Volume per atom, elastic constant C12 and elastic constant C13 in crystals that contain copper, calculated values

Listed below are 11 crystals that contain copper with their volume per atom, elastic constant C12 and elastic constant C13, all calculated in MACE with MACE-MPA-0+D3(BJ).

| crystal | structure | volume per atom (Å³) | C12 (GPa) | C13 (GPa) |
|---|---|---|---|---|
| InCuO2 | R-3m | 14.04 | 68.5 | 87 |
| CuSiAsS | R3m | 18.60 | 68.1 | 52 |
| GaCuS2 | R-3m | 18.83 | 43.9 | 51 |
| CuAgCl2 | P4/mmm | 18.89 | 47.3 | 52 |
| NaTiCuN2 | P-4m2 | 13.83 | 90.2 | 26 |
| AlGaCu2O4 | P-3m1 | 10.59 | 85.6 | 96 |
| Cu2HgSiSe4 | I-4 | 22.49 | 56.7 | 58 |
| Cu3AgO2 | R-3m | 13.92 | 77.8 | 83 |
| CuSiSbS | R3m | 21.31 | 49.0 | 33 |
| AlInCu2O4 | P-3m1 | 11.95 | 81.2 | 96 |
| AlGaCu2O4 | R-3m | 10.59 | 84.6 | 95 |

The elastic constant C12 mostly falls as the volume per atom rises across the table. Cu2HgSiSe4 runs against this: its volume per atom is larger than that of GaCuS2 (22.49 Å³ against 18.83 Å³), yet its elastic constant C12 is higher (56.7 GPa against 43.9 GPa). Averaged over the 5 crystals that contain oxygen, the volume per atom is 12.22 Å³, against 18.99 Å³ for the rest.